Effective electron mass, effective hole mass and band gap in a set of crystals of three elements

We used SIESTA 5.4.2 with PBEsol+D3 to calculate the effective electron mass, effective hole mass and band gap of 10 crystals of three elements. The table shows what came out. We did not relax the structures in this step. They had already been relaxed with PBE.

<table>
<tr><th>crystal</th><th>structure</th><th>electron mass (mₑ)</th><th>hole mass (mₑ)</th><th>band gap (eV)</th></tr>
<tr><td>BaCO3</td><td>Pnma</td><td>0.5</td><td>2.3</td><td>4.27</td></tr>
<tr><td>Al6P5N</td><td>P31m</td><td>0.4</td><td>0.4</td><td>1.44</td></tr>
<tr><td>Ca6GaN5</td><td>P6_3/mcm</td><td>0.4</td><td>2.2</td><td>0.95</td></tr>
<tr><td>MgSiN2</td><td>Pna2_1</td><td>0.3</td><td>1.4</td><td>3.99</td></tr>
<tr><td>B6P5N</td><td>P31m</td><td>0.3</td><td>0.4</td><td>0.83</td></tr>
<tr><td>Mg4Zn3O7</td><td>R3m</td><td>0.3</td><td>1.2</td><td>2.26</td></tr>
<tr><td>AlGa3P4</td><td>Amm2</td><td>0.3</td><td>0.2</td><td>1.44</td></tr>
<tr><td>Mg6SeS5</td><td>P3m1</td><td>0.2</td><td>0.7</td><td>2.65</td></tr>
<tr><td>Zn5Te2S3</td><td>R3m</td><td>0.1</td><td>0.2</td><td>0.35</td></tr>
<tr><td>MgCd4Se5</td><td>R3m</td><td>0.1</td><td>0.2</td><td>0.73</td></tr>
</table>

For the 3 crystals in the table that contain phosphorus, the mean effective hole mass comes to 0.3 mₑ. For all the others it is 1.2 mₑ. In general, the effective hole mass and the band gap go up together, although not in every case. This does not hold for Ca6GaN5 and Mg6SeS5, though: the effective hole mass of Ca6GaN5 is larger (2.2 mₑ compared with 0.7 mₑ), yet its band gap is smaller than that of Mg6SeS5 (0.95 eV compared with 2.65 eV). B6P5N and AlGa3P4 also break the pattern: B6P5N has the larger effective hole mass (0.4 mₑ against 0.2 mₑ), yet its band gap of 0.83 eV is smaller than the 1.44 eV of AlGa3P4.